**Overview of maximum gap near the Fermi level and maximum atomic spin moment in point defects in crystals that contain oxygen**

The table lists the maximum gap near the Fermi level and maximum atomic spin moment of 9 point defects in crystals that contain oxygen, calculated with PBEsol in Quantum ESPRESSO.

| crystal | crystal structure | defect | max. gap near the Fermi level (eV) | max. spin moment of an atom (μB) |
|---|---|---|---|---|
| Mg2TiSiO6 | R3 | Ga-doped, cell of 40 atoms | 3.326 | 0.07 |
| Al2O3 | C2/m | Cd-doped, cell of 40 atoms | 4.016 | 0.14 |
| Na3ClO | Pm-3m | S-doped, cell of 40 atoms | 2.251 | 0.19 |
| Mg4Zn3O7 | Cm | Zn vacancy (site 3 of 3), cell of 27 atoms | 2.893 | 0.26 |
| NaO | P-62m | N-doped, cell of 36 atoms | 0.761 | 0.33 |
| Ba2TaGaO6 | Fm-3m | In-doped, cell of 40 atoms | 2.531 | 0.36 |
| Al4Bi2O9 | Pbam | Al vacancy (4-fold site), cell of 29 atoms | 2.011 | 0.55 |
| Ba3ZrTi2O9 | P-3m1 | O interstitial, cell of 31 atoms | 1.148 | 1.16 |
| AlFeO3 | R32 | Mn-doped, cell of 40 atoms | 0.625 | 3.45 |

Where the maximum atomic spin moment is larger, the maximum gap near the Fermi level is usually smaller. The Al vacancy in Al4Bi2O9 has a larger maximum atomic spin moment than N-doped NaO (0.55 μB against 0.33 μB), yet its maximum gap near the Fermi level is larger: 2.011 eV against 0.761 eV. The largest maximum gap near the Fermi level in the table belongs to Cd-doped Al2O3 (4.016 eV), the smallest to Mn-doped AlFeO3 (0.625 eV).